# Computed mean nearest-neighbour distance, elastic constant C13 and elastic constant C33 for crystals of three elements

Each of the 6 crystals of three elements in the table was calculated with vdW-DF-cx using SIESTA, and the columns give their mean nearest-neighbour distance, elastic constant C13 and elastic constant C33.

| crystal | structure | mean nearest-neighbour distance (Å) | C13 (GPa) | C33 (GPa) |
|---|---|---|---|---|
| ZnSnO2 | P4mm | 2.08 | 3 | 7.7 |
| Zn2NCl | P3m1 | 2.05 | 12 | 60.7 |
| ZnCdTe2 | P3m1 | 2.71 | 31 | 84.7 |
| Mg2PBr | R3m | 2.53 | 13 | 34.2 |
| Cu2CN2 | I4/mmm | 1.60 | 109 | 226.2 |
| Zn2IN | P3m1 | 2.15 | 15 | 74.0 |

The mean nearest-neighbour distance ranges from 1.60 Å for Cu2CN2 to 2.71 Å for ZnCdTe2. For these crystals, the elastic constant C33 and the mean nearest-neighbour distance appear to be unrelated.